# Data on density, lattice parameter a and band gap for crystals of space group I4/mcm that contain oxygen

Calculations with PBEsol in the unnamed code supplied the density, lattice parameter a and band gap shown here for 12 crystals of space group I4/mcm that contain oxygen. Unlike the other columns, the mean atomic mass comes directly from the formula, not from calculation.

| crystal | density (g/cm³) | a (Å) | band gap (eV) | mean atomic mass (u) |
|---|---|---|---|---|
| CaRuO3 | 5.6 | 5.4632 | 0.00 | 37.8 |
| Ba3GaO5 | 6.2 | 7.1320 | 0.00 | 62.4 |
| LaTiO3 | 6.5 | 5.4778 | 0.00 | 47.0 |
| SrRuO3 | 6.6 | 5.4815 | 0.00 | 47.3 |
| PbTiO3 | 8.4 | 5.5343 | 1.50 | 60.6 |
| MgHfO3 | 6.8 | 5.5310 | 2.00 | 50.2 |
| HfPbO3 | 10.5 | 5.7546 | 2.09 | 86.7 |
| BaZrO3 | 6.3 | 5.8973 | 3.26 | 55.3 |
| Ba3SiO5 | 5.9 | 7.2205 | 3.45 | 57.8 |
| YAlO3 | 5.5 | 5.1884 | 3.63 | 32.8 |
| SrZrO3 | 5.5 | 5.7364 | 3.71 | 45.4 |
| SrHfO3 | 7.7 | 5.7142 | 4.09 | 62.8 |

Across the table, mean atomic mass mostly increases along with lattice parameter a, so a larger lattice parameter a tends to mean a higher mean atomic mass. Consider BaZrO3 and SrHfO3. Although the lattice parameter a of BaZrO3 is larger (5.8973 Å against 5.7142 Å), its mean atomic mass is lower: 55.3 u against 62.8 u. Among all entries, Ba3SiO5 shows the largest lattice parameter a (7.2205 Å) and YAlO3 the smallest (5.1884 Å). Crystals that contain barium, 3 in all, reach a mean lattice parameter a of 6.7499 Å. The remaining ones come to 5.5424 Å.